Computed density and volume per atom of selected crystals of space group P-1

The following density and volume per atom of 14 crystals of space group P-1 come from calculations I ran in the unnamed plane-wave code with PBE. The mean atomic mass needs no calculation. I derived it from the formula of each crystal.

```
crystal   density (g/cm³)  mean atomic mass (u)  volume per atom (Å³)
BF                    2.0                    15                  12.3
CaYC2N2               3.7                    30                  13.7
Na3AlO3               2.4                    21                  14.0
Si4P                  3.0                    29                  15.9
ZnInC2N2              4.0                    39                  16.1
YAuC2N2               5.8                    56                  16.2
YPtC2N2               5.7                    56                  16.4
KF                    2.8                    29                  17.3
Nb                    8.5                    93                  18.0
Ga                    6.1                    70                  19.1
WS2                   6.1                    83                  22.4
Pd3PtSe8              6.2                    96                  25.5
Sb                    5.8                   122                  34.9
MgI2                  3.0                    93                  51.6
```

Nb has the highest density in the table, at 8.5 g/cm³, and BF the lowest, at 2.0 g/cm³. On the whole, the mean atomic mass rises with the density, though not for every pair. The tendency does not hold for YAuC2N2 and MgI2. Although YAuC2N2 has the higher density, 5.8 g/cm³ compared with 3.0 g/cm³, its mean atomic mass of 56 u is lower than the 93 u of MgI2. MgI2 is less dense than YAuC2N2 even though its atoms are heavier. The reason is that they take up more room, with a volume per atom of 51.6 Å³ against 16.2 Å³, and density is the mean atomic mass divided by the volume per atom. Although the density of YPtC2N2 (5.7 g/cm³) is close to that of Sb (5.8 g/cm³), their values of mean atomic mass, 56 u and 122 u, are well separated.